Outward shift of the neighbours, maximum shift of a host atom and maximum gap near the Fermi level of arsenic vacancies

In this section I turn to 9 arsenic vacancies. Their outward shift of the neighbours, maximum shift of a host atom and maximum gap near the Fermi level, as listed below, come from calculations with r2SCAN that I carried out in the unnamed plane-wave code.

```json
[
  {"crystal": "RuAs2", "crystal structure": "Pnnm", "defect": "As vacancy, cell of 23 atoms", "mean outward shift of neighbours (Å)": 0.2, "max. shift of a host atom (Å)": 0.3, "max. gap near the Fermi level (eV)": 0.248},
  {"crystal": "Ga3InAs4", "crystal structure": "Amm2", "defect": "As vacancy (next to 4 Ga), cell of 31 atoms", "mean outward shift of neighbours (Å)": 0.0, "max. shift of a host atom (Å)": 0.5, "max. gap near the Fermi level (eV)": 0.354},
  {"crystal": "Zn2SiGeAs4", "crystal structure": "I-4", "defect": "As vacancy, cell of 39 atoms", "mean outward shift of neighbours (Å)": 0.0, "max. shift of a host atom (Å)": 0.4, "max. gap near the Fermi level (eV)": 0.471},
  {"crystal": "AlIn5As6", "crystal structure": "Cm", "defect": "As vacancy (site 3 of 6), cell of 35 atoms", "mean outward shift of neighbours (Å)": -0.1, "max. shift of a host atom (Å)": 0.9, "max. gap near the Fermi level (eV)": 0.534},
  {"crystal": "In6As5P", "crystal structure": "Cm", "defect": "As vacancy (site 2 of 5), cell of 35 atoms", "mean outward shift of neighbours (Å)": -0.3, "max. shift of a host atom (Å)": 0.7, "max. gap near the Fermi level (eV)": 0.560},
  {"crystal": "Al5GaAs3P2N", "crystal structure": "Cm", "defect": "As vacancy (site 1 of 3), cell of 35 atoms", "mean outward shift of neighbours (Å)": -0.2, "max. shift of a host atom (Å)": 0.6, "max. gap near the Fermi level (eV)": 0.617},
  {"crystal": "Tl3AsSe3", "crystal structure": "R3m", "defect": "As vacancy, cell of 27 atoms", "mean outward shift of neighbours (Å)": -0.7, "max. shift of a host atom (Å)": 2.1, "max. gap near the Fermi level (eV)": 0.768},
  {"crystal": "Zn3CdAs8", "crystal structure": "C222", "defect": "As vacancy (next to 2 As, 1 Cd and 1 Zn), cell of 23 atoms", "mean outward shift of neighbours (Å)": -0.1, "max. shift of a host atom (Å)": 0.7, "max. gap near the Fermi level (eV)": 0.852},
  {"crystal": "Ga3AsN2", "crystal structure": "Cmc2_1", "defect": "As vacancy, cell of 35 atoms", "mean outward shift of neighbours (Å)": -0.2, "max. shift of a host atom (Å)": 0.5, "max. gap near the Fermi level (eV)": 1.386}
]
```

A larger outward shift of the neighbours goes, in most cases, with a smaller maximum gap near the Fermi level. I note an exception in the As vacancy in Zn3CdAs8 and the As vacancy in In6As5P. Although the As vacancy in Zn3CdAs8 has a larger outward shift of the neighbours (-0.1 Å) than the As vacancy in In6As5P (-0.3 Å), its maximum gap near the Fermi level of 0.852 eV is larger than the 0.560 eV found for the As vacancy in In6As5P. No crystal in the table exceeds the As vacancy in Ga3AsN2 in maximum gap near the Fermi level (1.386 eV), and none falls below the As vacancy in RuAs2 (0.248 eV).